# Calculated degree of spin polarisation near the Fermi level and density of states near the Fermi level for crystals of three elements

Calculated degree of spin polarisation near the Fermi level and density of states near the Fermi level of 18 crystals of three elements. Method revPBE, program SIESTA 5.4.2. Crystal structures relaxed with PBEsol before these calculations. Mean atomic mass follows from the formula, not from the calculations.

| crystal | structure | mean atomic mass (u) | degree of spin polarisation (%) | DOS within 0.2 eV of the Fermi level (states/eV per atom) |
|---|---|---|---|---|
| MnCdTe2 | P-3m1 | 105.6 | 0 | 0.308 |
| Co4NiRu3 | Amm2 | 74.7 | 2 | 1.119 |
| Cr3C2F | P-4m2 | 33.2 | 7 | 0.490 |
| MnNi2Sn | Heusler | 72.8 | 25 | 0.604 |
| VCo4Ru5 | P4/mmm | 79.2 | 30 | 1.300 |
| Mn2Fe5Pt | Amm2 | 73.0 | 30 | 1.058 |
| CoCu2Pt3 | P3m1 | 128.5 | 42 | 0.715 |
| Fe2PdPt | Pmmm | 103.3 | 50 | 0.628 |
| Al2Co2Cu | I4/mmm | 47.1 | 53 | 0.717 |
| Fe4CoNi3 | P4mm | 57.3 | 54 | 0.955 |
| FeBiS3 | R3m | 72.2 | 56 | 0.681 |
| VCr5Co4 | P4/mmm | 54.7 | 57 | 0.873 |
| Fe2CoPd | P4/mmm | 69.3 | 59 | 0.654 |
| Al5CoW2 | P4/mmm | 70.2 | 59 | 0.404 |
| CoCu3Ag | Imm2 | 71.5 | 67 | 0.840 |
| SrVBi2 | I4/mmm | 139.1 | 69 | 0.448 |
| VCo4Ni5 | P4/mmm | 58.0 | 71 | 1.328 |
| Co3Ni3Pt | R3m | 78.3 | 74 | 1.227 |

Degree of spin polarisation near the Fermi level ranges from 0 % for MnCdTe2 to 74 % for Co3Ni3Pt. Density of states near the Fermi level and degree of spin polarisation near the Fermi level show no clear relation in this table. Mean degree of spin polarisation near the Fermi level: 18 % for the 3 crystals that contain manganese, 50 % for the rest.